### Calculated values of isotopically pure lattice thermal conductivity at 300 K and Poisson's ratio across crystals of three elements

For 17 crystals of three elements, we calculated the isotopically pure lattice thermal conductivity at 300 K and Poisson's ratio with PET-OMAD-S, using UPET 0.3.1, and the results are collected in the table below.

```
crystal               lattice thermal conductivity at 300 K, single isotopes (W/(m K))  Poisson's ratio
ScAlN2 (P3m1)                                                                    72.77            0.320
Sr6TiO8 (Fm-3m)                                                                   3.87            0.225
GaInN2 (R3m)                                                                     66.96            0.301
K2PtC2 (P-3m1)                                                                    6.29            0.303
ScTaO4 (C2/c)                                                                     3.57            0.324
Al5Sb4As (R3m)                                                                   25.63            0.267
GaInN2 (P-4m2)                                                                   86.72            0.300
CdGeAs2 (I-42d)                                                                   6.15            0.306
In2SbP (P-4m2)                                                                   11.76            0.303
MgZnTe2 (P-4m2)                                                                  11.01            0.327
CaMg3O4 (Pm-3m)                                                                  13.07            0.199
AlIn3P4 (P3m1)                                                                   29.79            0.300
AlAgO2 (P6_3/mmc)                                                                39.61            0.331
ScPO4 (I4_1/amd)                                                                 16.29            0.275
YPtSb (half-Heusler)                                                              6.43            0.285
CsLaSe2 (R-3m)                                                                    1.63            0.307
Ca3CdF8 (Pm-3m)                                                                   4.23            0.320
```

The data give no clear sign that the isotopically pure lattice thermal conductivity at 300 K depends on the Poisson's ratio in this set. The highest isotopically pure lattice thermal conductivity at 300 K in the table belongs to GaInN2 (P-4m2) (86.72 W/(m K)), and the lowest belongs to CsLaSe2 (1.63 W/(m K)). With an almost equal Poisson's ratio, 0.303 for K2PtC2 and 0.300 for GaInN2 (P-4m2), the two crystals still differ clearly in their isotopically pure lattice thermal conductivity at 300 K: 6.29 W/(m K) against 86.72 W/(m K). The mean isotopically pure lattice thermal conductivity at 300 K is 75.48 W/(m K) among the 3 crystals that contain nitrogen and 12.81 W/(m K) among the rest.